## Calculated band gaps for crystals that contain yttrium

For 14 crystals that contain yttrium, band gaps as calculated with HSE06@PBE using GPAW. Geometries come from a relaxation with PBE. The mean atomic mass is not a calculated result. It follows from the formula.

```
crystal            mean atomic mass (u)  band gap (eV)
Y2SiGeO7 (Cm)                      35.5           6.17
Y2MgZrO6 (P2_1/c)                  38.9           5.94
La3YO6 (P3m1)                      60.2           5.86
LaLu2YO6 (R32)                     67.4           5.71
LaLuY2O6 (Cm)                      58.8           5.44
LaYGa2O6 (P4/mmm)                  46.3           4.74
YBiO3 (P3m1)                       69.2           3.54
YAl3N4 (Pm)                        28.2           3.41
Y2SeO2 (P-3m1)                     57.8           3.20
La2Y2N3F3 (Pm)                     55.5           3.00
Na3YMgSe4 (P-43m)                  55.3           2.97
YAl2InN4 (Pmm2)                    39.2           1.47
Y3ZnTlAsP3 (R3m)                   78.3           1.39
Y2AlInN4 (P-4m2)                   47.0           1.20
```

Band gap shows no clear dependence on mean atomic mass among these crystals. The mean atomic mass of Y2MgZrO6 (38.9 u) is close to that of YAl2InN4 (39.2 u), while their band gap differs clearly, 5.94 eV against 1.47 eV. Band gap is largest for Y2SiGeO7 (6.17 eV) and smallest for Y2AlInN4 (1.20 eV). 8 crystals contain oxygen. Their mean band gap is 5.08 eV, that of the others 2.24 eV.